Effective electron mass, mean nearest-neighbour distance and band gap for a set of crystals that contain gallium

Please find below the effective electron mass, mean nearest-neighbour distance and band gap of 13 crystals that contain gallium, which I calculated with r2SCAN in the unnamed code.

| crystal | structure | electron mass (mₑ) | mean nearest-neighbour distance (Å) | band gap (eV) |
|---|---|---|---|---|
| GaIn2B3P3N3 | P31m | 0.20 | 1.8067 | 0.31 |
| YGaBN3 | P3m1 | 0.24 | 1.8136 | 1.97 |
| Al3Ga2BN6 | P3m1 | 0.34 | 1.8184 | 3.48 |
| Al2GaInBN5 | R3m | 0.30 | 1.8184 | 1.47 |
| AlGaI6O18 | P3 | 0.83 | 1.8242 | 3.97 |
| BaAlGaO4 | P6_3 | 0.43 | 1.9188 | 4.18 |
| GaB5P6 | P31m | 0.30 | 2.0018 | 1.19 |
| LaScGa2O6 | I-42m | 1.54 | 2.0246 | 3.61 |
| GdY3Ga4O12 | Pm | 0.48 | 2.0324 | 4.76 |
| BaCaGaRuO6 | F-43m | 1.16 | 2.1175 | 0.79 |
| Al3Ga2InAs5P | Cm | 0.17 | 2.4406 | 1.22 |
| Ga2GeTe | I-42d | 0.04 | 2.5151 | 0.69 |
| Al4GaIn5Sb8As2 | C2 | 0.05 | 2.6667 | 0.62 |

The band gap ranges from 0.31 eV for GaIn2B3P3N3 to 4.76 eV for GdY3Ga4O12. Crystals with a larger effective electron mass tend, on the whole, to have a larger band gap as well. This does not hold for BaCaGaRuO6 and YGaBN3. The effective electron mass of BaCaGaRuO6 is larger, at 1.16 mₑ against 0.24 mₑ, but its band gap is smaller, at 0.79 eV against 1.97 eV. Likewise, LaScGa2O6 has a larger effective electron mass than GdY3Ga4O12, at 1.54 mₑ against 0.48 mₑ, but a smaller band gap, at 3.61 eV against 4.76 eV.